### The volume per atom and density of crystals that contain germanium

The following table gathers calculated volume per atom and density for 18 crystals that contain germanium. The calculations were performed in VASP at the PBE level. The column giving the mean atomic mass is derived from the formula, not from the calculations.

| crystal | structure | volume per atom (Å³) | mean atomic mass (u) | density (g/cm³) |
|---|---|---|---|---|
| GeSn2Te2Se | P-3m1 | 29.22 | 107 | 6.1 |
| Ge3Sn | R3m | 27.19 | 84 | 5.1 |
| Si2Ge3Pb | P3m1 | 25.36 | 80 | 5.3 |
| BaNi2GePb | I4mm | 23.03 | 107 | 7.7 |
| Mg10GeBi | C2 | 22.93 | 44 | 3.2 |
| Si3Ge5 | Pm | 22.55 | 56 | 4.1 |
| Si6GeSn | P1 | 22.49 | 45 | 3.3 |
| Si8GePb | R3m | 22.42 | 50 | 3.7 |
| ZrGe2O6 | C222 | 19.78 | 37 | 3.1 |
| Cu2GeAsP | P4mm | 18.03 | 61 | 5.6 |
| ZrHfSi2Ge2 | C2 | 17.25 | 79 | 7.6 |
| ZrTi3Si2Ge2 | Pmm2 | 16.44 | 55 | 5.5 |
| PdPtGe | P-62m | 15.72 | 125 | 13.2 |
| IrRuGe2 | Pmc2_1 | 15.26 | 110 | 11.9 |
| WMoSi2Ge2 | Cmm2 | 14.52 | 80 | 9.2 |
| Mg2HfGeO6 | Cc | 13.23 | 40 | 5.0 |
| InCo4Ge | P-6m2 | 12.95 | 71 | 9.0 |
| Li8TiGeO8 | Amm2 | 10.02 | 17 | 2.8 |

The density is highest for PdPtGe, with 13.2 g/cm³, and lowest for Li8TiGeO8, with 2.8 g/cm³. In most cases, the crystal with the higher density of a given pair is also the one with the higher mean atomic mass.

The tendency does not hold for InCo4Ge and Ge3Sn. Although the density of InCo4Ge is higher (9.0 g/cm³ as against 5.1 g/cm³), its mean atomic mass of 71 u is lower than the 84 u of Ge3Sn. Ge3Sn has the heavier atoms, yet it is the less dense of the two. The explanation lies in the room they occupy: the volume per atom is 27.19 Å³ for Ge3Sn, against 12.95 Å³ for InCo4Ge. The tendency is also broken by WMoSi2Ge2 and GeSn2Te2Se. Of the two, WMoSi2Ge2 has the higher density, 9.2 g/cm³ as against 6.1 g/cm³, while its mean atomic mass (80 u) is nonetheless lower than that of GeSn2Te2Se (107 u). The lower density of GeSn2Te2Se comes about despite its heavier atoms, because they take up more space, 29.22 Å³ per atom compared with 14.52 Å³ for WMoSi2Ge2. A mean density of 3.6 g/cm³ is found for the 3 crystals that contain oxygen, and one of 6.7 g/cm³ for the remaining crystals. It should be borne in mind that such calculations say nothing about whether every one of these crystals can be synthesised. Some are purely hypothetical.